# Lattice parameter c and lattice parameter b for a set of crystals of space group Pm that contain platinum

The table below lists the lattice parameter c and lattice parameter b of 7 crystals of space group Pm that contain platinum, as calculated with AM05 in VASP.

| crystal | c (Å) | b (Å) |
|---|---|---|
| Al4Ni3Pt | 5.3319 | 3.9166 |
| Ni3PtSi4 | 5.6552 | 3.4014 |
| Hf2NiPtSi4 | 5.6597 | 3.9456 |
| Ni3PtGe4 | 5.8616 | 3.5129 |
| NiPtIr2Si4 | 5.9334 | 3.4600 |
| PdPt3Si3Ge | 5.9955 | 3.5789 |
| NiPdPt4Si3 | 6.3959 | 3.4801 |

In this table, the lattice parameter c and the lattice parameter b show no clear relation to each other. The lattice parameter c is largest for NiPdPt4Si3, which reaches 6.3959 Å, and smallest for Al4Ni3Pt, which has 5.3319 Å.